# Longitudinal speed of sound and density of states near the Fermi level of crystals of the Cu3Au type

The longitudinal speed of sound and density of states near the Fermi level of 10 crystals of the Cu3Au type were calculated with PBEsol. The program was VASP. The results are in the table.

| crystal | longitudinal speed of sound (km/s) | DOS within 0.2 eV of the Fermi level (states/eV per atom) |
|---|---|---|
| LiAu3 | 3.4 | 0.31 |
| MgGa3 | 3.7 | 0.35 |
| Mg3Sb | 4.4 | 0.40 |
| LaGe3 | 4.4 | 0.59 |
| Cu3Sn | 4.5 | 0.28 |
| AlPt3 | 4.8 | 0.66 |
| PtMo3 | 5.9 | 0.83 |
| PdRh3 | 5.9 | 1.82 |
| VIr3 | 6.0 | 0.56 |
| PdMo3 | 6.2 | 0.83 |

- Of all the crystals, PdMo3 has the highest longitudinal speed of sound. It is 6.2 km/s. At the other end stands LiAu3, with 3.4 km/s.
- Crystals with a higher density of states near the Fermi level mostly have a higher longitudinal speed of sound as well.
- Compare MgGa3 and Cu3Sn. The density of states near the Fermi level is higher for MgGa3, 0.35 states/eV per atom against 0.28 states/eV per atom. Still, the longitudinal speed of sound of MgGa3 is lower, 3.7 km/s against 4.5 km/s.